## Computed mean nearest-neighbour distance, density and band gap for a set of crystals of three elements

For 14 crystals of three elements, the mean nearest-neighbour distance, density and band gap listed here were obtained from calculations with HSE06, carried out in the unnamed code. It should be understood that the mean atomic mass follows from the formula and is not a calculated result.

```
crystal	mean nearest-neighbour distance (Å)	density (g/cm³)	mean atomic mass (u)	band gap (eV)
BaTiSe3 (P4mm)	2.65	5.4	84.42	0.0
TiPbS3 (P4mm)	2.39	4.7	70.25	1.2
GaAlP2 (P3m1)	2.37	3.2	39.66	2.3
BaZrO3 (cubic perovskite)	2.27	6.2	55.31	4.7
SrPbO3 (I4/mcm)	2.23	7.8	68.56	0.9
BaTaO3 (cubic perovskite)	2.21	8.9	73.26	0.0
Ti4C3N (Pm-3m)	2.14	5.1	30.19	0.0
SrTiO3 (I4/mcm)	2.10	5.2	36.70	3.4
InNi3N (Pm-3m)	2.07	9.0	60.98	0.0
Si2GeC (P-4m2)	2.07	3.9	35.20	0.0
Si4GeC3 (P-43m)	1.99	3.6	27.63	0.0
PbTiO3 (P4mm)	1.97	7.4	60.61	3.2
TiSiC2 (P-4m2)	1.94	3.6	24.99	1.6
Na2CO3 (P6_3/mmc)	1.68	2.4	17.66	5.0
```

The mean nearest-neighbour distance generally increases with the mean atomic mass. Where the mean atomic mass is higher, the mean nearest-neighbour distance is for the most part larger too. An exception is found in PbTiO3 and Ti4C3N. The mean atomic mass of PbTiO3 is higher (60.61 u against 30.19 u), but its mean nearest-neighbour distance, at 1.97 Å, is smaller than that of Ti4C3N, at 2.14 Å. Another departure concerns BaTaO3 and GaAlP2. Although BaTaO3 possesses the higher mean atomic mass of the two, 73.26 u as opposed to 39.66 u, its mean nearest-neighbour distance of 2.21 Å is smaller than that of GaAlP2, which is 2.37 Å. The values of mean nearest-neighbour distance lie between 1.68 Å, found for Na2CO3, and 2.65 Å, found for BaTiSe3.